Results for point defects in crystals that contain hafnium: distance to the site's neighbours and change in volume per atom

This table lists the distance to the site's neighbours and change in volume per atom of 13 point defects in crystals that contain hafnium, as calculated with SevenNet-0 in SevenNet 0.13.0.

```
crystal     crystal structure                                            defect  mean distance to neighbours (Å)  change in volume (%)
HfTiPb2O6                Pmm2                        Fe-doped, cell of 40 atoms                            2.012                  1.30
HfO2                   Pca2_1                        Mg-doped, cell of 24 atoms                            2.211                  0.29
HfTi2CN2                 P3m1  12.5% Nb, +1% biaxial strain in the (0001) plane                            2.221                  0.80
Hf6O                    P-31c                                             25% C                            2.271                  0.57
HfTi2N3                I4/mmm                         O-doped, cell of 30 atoms                            2.272                  0.16
HfTa2C3                I4/mmm                        Zr-doped, cell of 30 atoms                            2.285                  0.31
Hf2Al4C5                 R-3m                        Mo-doped, cell of 33 atoms                            2.322                 -0.92
Hf3NbN4                  C2/m                                          8.33% Na                            2.345                 -0.04
HfCoNiSi2               I-4m2                        Pd-doped, cell of 25 atoms                            2.374                  1.98
Zr2HfN3                 P-3m1                                           16.7% F                            2.656                  5.10
ZrHfMo4                 F-43m                                             25% W                            2.709                  0.44
ZrHfTi2Si4                 Pm                                          6.25% In                            2.769                  1.79
HfPd3                P6_3/mmc                                          8.33% Ta                            2.807                 -0.32
```

For this set of crystals, distance to the site's neighbours and change in volume per atom vary without any clear connection. With 2.807 Å, HfPd3 with 8.33% Ta has the largest distance to the site's neighbours listed, while Fe-doped HfTiPb2O6 has the smallest at 2.012 Å. Distance to the site's neighbours averages 2.711 Å among the 3 crystals that contain zirconium and 2.312 Å among the others.